Calculated elastic constant C13 and density of crystals of three elements

For 19 crystals of three elements we tabulate the elastic constant C13 and density. These are computed results, obtained with PET-OMat-S using UPET 0.3.1.

| crystal | structure | C13 (GPa) | density (g/cm³) |
|---|---|---|---|
| NiIrGe | P6_3/mmc | 122 | 13.1 |
| InAg2Au | P4/mmm | 72 | 11.6 |
| Ru4Ge3Pb | R3 | 110 | 10.8 |
| FeNi6Pt | P4/mmm | 155 | 10.8 |
| PdRuMo2 | P4/mmm | 115 | 10.6 |
| MnAlRu6 | P4/mmm | 187 | 10.5 |
| Co5Ag6Au | P3m1 | 76 | 10.4 |
| HfTiC2 | P4/mmm | 110 | 9.1 |
| Al2NiCu4 | R3m | 84 | 6.9 |
| LaPd2Si3 | P6/mmm | 66 | 6.9 |
| BaZn2Ga2 | P4/nmm | 31 | 5.9 |
| Ce2AsN | P3m1 | 47 | 5.8 |
| PdRuSi4 | P4/mmm | 140 | 5.7 |
| Cd2AsCl | R-3m | 30 | 5.6 |
| Cd2SnS3 | P-3m1 | 47 | 5.5 |
| SrVAs2 | I4/mmm | 42 | 5.4 |
| Zn6TeSe5 | P3m1 | 29 | 5.1 |
| CoNi4Si10 | R-3m | 107 | 4.8 |
| RbLi4La | P6/mmm | 4 | 1.9 |

As a general trend, a crystal with a higher elastic constant C13 tends to have a higher density too. The trend does not hold for PdRuSi4 and InAg2Au. Although the elastic constant C13 of PdRuSi4 is higher (140 GPa against 72 GPa), its density of 5.7 g/cm³ is lower than the 11.6 g/cm³ of InAg2Au.